# Calculated values of elastic constant C11, Debye temperature and elastic constant C33 for crystals of two elements

Calculations with CHGNet 0.3.0 in the chgnet package were carried out for 12 crystals of two elements. The resulting elastic constant C11, Debye temperature and elastic constant C33 are summarized in the table. The mean atomic mass is not a result of the calculations but follows directly from the chemical formula.

<table>
<tr><th>crystal</th><th>structure</th><th>mean atomic mass (u)</th><th>C11 (GPa)</th><th>elastic Debye temperature (K)</th><th>C33 (GPa)</th></tr>
<tr><td>NbN</td><td>WC type</td><td>53.46</td><td>383.59</td><td>414.8</td><td>668</td></tr>
<tr><td>WSi2</td><td>P6_222</td><td>80.00</td><td>177.76</td><td>197.0</td><td>202</td></tr>
<tr><td>TaSi2</td><td>P6_222</td><td>79.04</td><td>172.33</td><td>268.6</td><td>280</td></tr>
<tr><td>CaCu5</td><td>P6/mmm</td><td>59.63</td><td>123.82</td><td>296.7</td><td>140</td></tr>
<tr><td>InN</td><td>wurtzite</td><td>64.41</td><td>142.81</td><td>280.4</td><td>143</td></tr>
<tr><td>Ga2O3</td><td>R-3</td><td>37.49</td><td>284.50</td><td>492.2</td><td>176</td></tr>
<tr><td>SiO2</td><td>P4_2/mnm</td><td>20.03</td><td>301.64</td><td>990.0</td><td>485</td></tr>
<tr><td>Gd2O3</td><td>P-3m1</td><td>72.50</td><td>238.02</td><td>312.8</td><td>169</td></tr>
<tr><td>WP</td><td>WC type</td><td>107.41</td><td>211.83</td><td>228.1</td><td>359</td></tr>
<tr><td>AlSb</td><td>wurtzite</td><td>74.37</td><td>65.73</td><td>151.4</td><td>75</td></tr>
<tr><td>NiF2</td><td>rutile</td><td>32.23</td><td>85.73</td><td>322.2</td><td>117</td></tr>
<tr><td>NbGe2</td><td>P6_222</td><td>79.39</td><td>215.84</td><td>275.4</td><td>218</td></tr>
</table>

- In most cases, the elastic constant C33 is higher where the elastic constant C11 is higher.
- One deviation is seen for Gd2O3 compared with TaSi2: the elastic constant C11 is higher for Gd2O3 (238.02 GPa) than for TaSi2 (172.33 GPa), whereas the elastic constant C33 of Gd2O3 (169 GPa) is lower than that of TaSi2 (280 GPa).
- Likewise, the elastic constant C11 of Ga2O3 is higher than that of WP (284.50 GPa compared with 211.83 GPa), whereas its elastic constant C33 is lower (176 GPa against 359 GPa).
- The 3 crystals that contain oxygen have a mean elastic constant C11 of 274.72 GPa, compared with 175.49 GPa for the remaining crystals.